## Computed shear modulus and entropy at 298 K for crystals that contain oxygen

The table below lists the shear modulus and entropy at 298 K of 7 crystals that contain oxygen, all calculated with PBEsol in VASP.

| crystal | shear modulus (GPa) | entropy at 298 K (J/(K·mol of atoms)) |
|---|---|---|
| AlHO2 (Pmn2_1) | 151.3 | 8.24 |
| ZrHfGe2O8 (I-4) | 95.8 | 16.47 |
| CaMgO2 (R-3m) | 86.7 | 17.38 |
| YTaO4 (I4_1/amd) | 42.5 | 23.13 |
| KNa3O2 (Pn-3m) | 14.1 | 29.73 |
| Zn2CdO3 (I-4m2) | 28.6 | 24.97 |
| RbIO3 (R3m) | 18.2 | 31.73 |

In general, a higher entropy at 298 K goes along with a lower shear modulus in this set. RbIO3 and KNa3O2 go against this: RbIO3 has the higher entropy at 298 K of the two (31.73 J/(K·mol of atoms) against 29.73 J/(K·mol of atoms)), yet its shear modulus is higher (18.2 GPa against 14.1 GPa). Among the entries, RbIO3 has the highest entropy at 298 K at 31.73 J/(K·mol of atoms), while AlHO2 has the lowest, at 8.24 J/(K·mol of atoms).